Table of work function and density of states near the Fermi level for films that contain tungsten

We calculate the work function and density of states near the Fermi level of 10 films that contain tungsten. We use PBEsol and run the calculations in PySCF 2.15.1. The table below shows the results. Before these calculations we relax all structures with PBE.

```
crystal        crystal structure                     film  work function (eV)  DOS within 0.2 eV of the Fermi level (states/eV per atom)
W2MoSi6(110)                C2/m                    8.5 Å                 4.7                                                      0.383
TaWMoSi6(001)                  –  10 Å, Ta at the surface                 5.0                                                      0.447
NbW(010)                    Cmmm                   20.5 Å                 4.9                                                      0.761
WMoSi4(010)                 Cmmm                   11.8 Å                 4.6                                                      0.415
WMo(100)                    Cmmm                    9.5 Å                 4.1                                                      1.028
NbWMoSi6(001)                  –  10 Å, Nb at the surface                 4.9                                                      0.483
W3Si4Ge2(010)               Fmm2                   13.9 Å                 4.5                                                      0.537
W3Mo(0001)                  R-3m                    3.7 Å                 4.1                                                      1.016
RuReW2(010)                    –   9 Å, Ru at the surface                 5.2                                                      1.285
ReW(010)                       –   9 Å, Re at the surface                 5.2                                                      1.066
```

The mean work function is 4.6 eV for the 6 crystals that contain molybdenum and 5.0 eV for all others. The density of states near the Fermi level neither rises nor falls in any clear way with the work function here.